## Minimum direct gaps, computed for crystals that contain tellurium

We calculated minimum direct gaps for 10 crystals that contain tellurium with vdW-DF-cx, using SIESTA, and put the results in the table below. Before any of this, the crystal structures were relaxed using PBE+D3(BJ). The mean atomic mass follows directly from the chemical formula, so no calculation was needed for it.

```
crystal	structure	minimum direct gap (eV)	mean atomic mass (u)
ScSbTeSe2	R3m	1.21	90.5
BiSbTeSe2	C2/m	0.28	123.3
Bi2Sb2Te5Se	Pm	0.21	137.8
Mo2TeS3	Imm2	0.66	69.3
Sb4AsTe4Br	Cm	0.26	115.2
Ga2TeSe	P-3m1	0.39	86.5
Bi2Te3	R-3m	0.28	160.2
BiSbTe3	P2_1/m	0.17	142.7
Mo4Te2Se3S3	Pm	1.09	81.0
Sc2Te3	R-3m	0.99	94.5
```

Crystals with a larger minimum direct gap mostly have a lower mean atomic mass. ScSbTeSe2 and Mo2TeS3 don't follow the trend. The minimum direct gap of ScSbTeSe2 is 1.21 eV, that of Mo2TeS3 0.66 eV, yet ScSbTeSe2 has the higher mean atomic mass: 90.5 u against 69.3 u. There's a further exception with Bi2Sb2Te5Se and Bi2Te3. The minimum direct gap of Bi2Te3 (0.28 eV) is larger than that of Bi2Sb2Te5Se (0.21 eV), and yet the mean atomic mass of Bi2Te3, 160.2 u, is higher than that of Bi2Sb2Te5Se, 137.8 u.